Data: distance to the site's neighbours, maximum gap near the Fermi level and change in volume per atom of 11 point defects in crystals that contain arsenic, each value calculated in GPAW with LDA.

<table>
<tr><th>crystal</th><th>crystal structure</th><th>defect</th><th>mean distance to neighbours (Å)</th><th>max. gap near the Fermi level (eV)</th><th>change in volume (%)</th></tr>
<tr><td>AlGa3As2P2</td><td>Pm</td><td>16.7% Si, +1.6% biaxial strain in the (001) plane</td><td>2.34</td><td>0.557</td><td>-1.14</td></tr>
<tr><td>Ga2AsP</td><td>P-4m2</td><td>12.5% Si, +1% biaxial strain in the (001) plane</td><td>2.36</td><td>0.501</td><td>-0.66</td></tr>
<tr><td>Al2Ga2As3P</td><td>Pm</td><td>16.7% Si</td><td>2.40</td><td>0.504</td><td>-0.15</td></tr>
<tr><td>GaAlAs2</td><td>Cm</td><td>12.5% Si</td><td>2.40</td><td>0.567</td><td>-0.06</td></tr>
<tr><td>Al3Ga4As7</td><td>Cm</td><td>Si-doped, cell of 28 atoms</td><td>2.41</td><td>0.918</td><td>0.07</td></tr>
<tr><td>Li4Zn4AsP3</td><td>P-43m</td><td>Al-doped, cell of 24 atoms</td><td>2.71</td><td>0.806</td><td>0.60</td></tr>
<tr><td>Al2In2As3P</td><td>R3m</td><td>Mg-doped, cell of 32 atoms</td><td>2.53</td><td>0.734</td><td>0.72</td></tr>
<tr><td>AlGa2InAs4</td><td>Cm</td><td>Ge-doped, cell of 32 atoms</td><td>2.47</td><td>0.298</td><td>1.02</td></tr>
<tr><td>B2SbAs</td><td>R3m</td><td>Ge-doped, cell of 28 atoms</td><td>2.45</td><td>0.541</td><td>3.70</td></tr>
<tr><td>AlGa5As5P</td><td>P3m1</td><td>20% Te</td><td>2.67</td><td>0.277</td><td>5.55</td></tr>
<tr><td>Al2GaAsP2</td><td>I-4m2</td><td>25% Pb</td><td>2.69</td><td>0.448</td><td>6.26</td></tr>
</table>

Crystals with a larger distance to the site's neighbours mostly have a larger change in volume per atom as well. Al-doped Li4Zn4AsP3 and Ge-doped B2SbAs run against this tendency. Al-doped Li4Zn4AsP3 has the larger distance to the site's neighbours, 2.71 Å against 2.45 Å, but its change in volume per atom, 0.60 %, is smaller than the 3.70 % of Ge-doped B2SbAs. The distance to the site's neighbours ranges from 2.34 Å for AlGa3As2P2 with 16.7% Si to 2.71 Å for Al-doped Li4Zn4AsP3.